Table of calculated minimum direct gap and electron affinity for films with (001) faces that contain oxygen

Calculations with LDA, carried out in VASP 6.6.1, provided the minimum direct gap and electron affinity of the 8 films with (001) faces that contain oxygen given in the table. The structures used here were obtained from a previous relaxation with PBE.

```
crystal	crystal structure	film	minimum direct gap (eV)	electron affinity (eV)
ZrSiO4(001)	I4_1/a	8.0 Å	4.083	3.7
La4Y2O9(001)	C2/m	8.8 Å	3.535	1.8
ScTaO4(001)	P2/c	10.3 Å	3.182	3.9
TiO2(001)	C2/m	19.0 Å	2.623	4.9
MgGeO3(001)	C2/m	5.9 Å	2.406	4.9
BaO2(001)	I4/mmm	13.8 Å	2.215	2.5
Ga2O3(001)	C2/m	11.4 Å	0.928	6.2
Ti3S2O4(001)	–	9 Å, S at the surface	0.639	5.8
```

Of the crystals listed, ZrSiO4(001) has the largest minimum direct gap (4.083 eV) and Ti3S2O4(001) the smallest minimum direct gap (0.639 eV). Where the minimum direct gap is larger, the electron affinity is mostly smaller. An exception to this trend is ScTaO4(001): its minimum direct gap is larger than that of BaO2(001) (3.182 eV vs 2.215 eV), yet its electron affinity is larger (3.9 eV vs 2.5 eV).